The table below lists Young's modulus, maximum atomic spin moment and lattice parameter a for 10 crystals with the cubic perovskite structure. All values were calculated with PBE in VASP.

```
crystal  Young's modulus (GPa)  max. spin moment of an atom (μB)  a (Å)
YFeO3                    179.4                               2.4  3.776
InFeO3                   172.7                               2.6  3.797
CrPbO3                   134.6                               2.0  3.881
TiBiO3                   121.5                               0.1  3.967
RbNiF3                   101.3                               1.6  4.122
NaMnF3                    58.6                               4.6  4.191
KMnF3                     70.6                               4.6  4.249
RbMnF3                    73.7                               4.6  4.300
MnTlF3                    63.7                               4.6  4.302
CsMnF3                    72.2                               4.6  4.386
```

At the two ends of the Young's modulus range sit YFeO3, with 179.4 GPa, and NaMnF3, with 58.6 GPa. As a general tendency, the lattice parameter a is smaller in crystals whose Young's modulus is higher. The trend does not hold for CsMnF3 and NaMnF3. Although CsMnF3 has the higher Young's modulus (72.2 GPa versus 58.6 GPa), its lattice parameter a of 4.386 Å is larger than the 4.191 Å of NaMnF3. Down a single group of the periodic table, the Young's modulus goes up and down: NaMnF3 58.6 GPa, KMnF3 70.6 GPa, RbMnF3 73.7 GPa, CsMnF3 72.2 GPa.